Below are surface energy and mean nearest-neighbour distance of 7 films that contain tungsten, all computed with WC using SIESTA 5.4.2.

| crystal | crystal structure | film | surface energy (J/m²) | mean nearest-neighbour distance (Å) |
|---|---|---|---|---|
| W3Mo2Si10(010) | Fmmm | 7.8 Å | 2.7 | 2.552 |
| WO2(100) | rutile | 10.0 Å | 1.9 | 1.934 |
| HfWO4(010) | Pmmm | 10.3 Å | 1.3 | 1.982 |
| TiWO4(100) | I-4m2 | 7.7 Å | 1.1 | 1.891 |
| AgW2(001) | Fmmm | 13.9 Å | 4.2 | 2.706 |
| NbW(100) | Cmmm | 8.0 Å | 3.7 | 2.678 |
| WPbO4(001) | I4_1/a | 11.9 Å | 0.3 | 1.923 |

A higher surface energy mostly goes with a larger mean nearest-neighbour distance. Compared with HfWO4(010), WO2(100) has a higher surface energy (1.9 J/m², 1.3 J/m²) and still a smaller mean nearest-neighbour distance (1.934 Å, 1.982 Å). Values of mean nearest-neighbour distance run from 1.891 Å (TiWO4(100)) up to 2.706 Å (AgW2(001)).